**Fermi velocities across crystals of the Cu3Au type that contain gold**

Below are calculated Fermi velocities for 8 crystals of the Cu3Au type that contain gold. Method: WC, program: FLEUR. Structures: relaxed earlier with PBEsol, then used as they were. The mean atomic mass is simply taken from each formula and isn't part of the calculated results.

| crystal | mean Fermi velocity (×10⁵ m/s) | mean atomic mass (u) |
|---|---|---|
| Ag3Au | 10.8 | 130.15 |
| Au3Pd | 9.1 | 174.33 |
| AuSn3 | 9.4 | 138.28 |
| AuRh3 | 2.9 | 126.43 |
| Ni3Au | 2.2 | 93.26 |
| Cu3Au | 8.6 | 96.90 |
| AuPt3 | 4.0 | 195.55 |
| Zn3Au | 12.4 | 98.28 |

The highest Fermi velocity belongs to Zn3Au (12.4 ×10⁵ m/s), the lowest to Ni3Au (2.2 ×10⁵ m/s). Within this table, knowing the Fermi velocity doesn't help much in guessing the mean atomic mass.